For 9 crystals that contain silver, the table gives the volume per atom, formation energy and density as obtained from r2SCAN calculations carried out with the unnamed code. The column with the mean atomic mass is taken from the formula of each crystal rather than computed.

| crystal | structure | volume per atom (Å³) | formation energy (eV/atom) | density (g/cm³) | mean atomic mass (u) |
|---|---|---|---|---|---|
| Ag5PdSn2 | Pm | 18.2 | -0.073 | 10.1 | 110 |
| Cu2AgSn | Amm2 | 15.8 | 0.099 | 9.3 | 88 |
| CuAgSn2 | P3m1 | 20.8 | 0.278 | 8.2 | 102 |
| LiAg2Sn | P4_2/mmc | 18.3 | -0.089 | 7.7 | 85 |
| Ti2CuAg | P4/mmm | 15.4 | 0.037 | 7.2 | 67 |
| Al6NiAg3 | P-3m1 | 16.5 | -0.108 | 5.5 | 54 |
| MnCuAgSnSe4 | I-4 | 25.3 | -0.473 | 5.4 | 83 |
| GaAg2BSe2S2 | C2 | 20.3 | -0.417 | 5.3 | 65 |
| Na3Ag2Cl5 | Immm | 21.7 | -1.514 | 3.5 | 46 |

The highest density in the table belongs to Ag5PdSn2 (10.1 g/cm³), the lowest to Na3Ag2Cl5 (3.5 g/cm³). As a rule, though not always, a crystal with a higher mean atomic mass also has a higher density. An exception is found in CuAgSn2 and Cu2AgSn, where the crystal with the higher mean atomic mass, CuAgSn2 (102 u against 88 u), has the lower density, 8.2 g/cm³ against 9.3 g/cm³. We find CuAgSn2 to be less dense than Cu2AgSn even though its atoms are heavier. Each atom of CuAgSn2 occupies more room (20.8 Å³ against 15.8 Å³), and since density is the mean atomic mass over the volume per atom, this is enough to explain the result. Among the entries, 5 crystals contain tin. Their density averages 8.1 g/cm³, while the others average 5.4 g/cm³.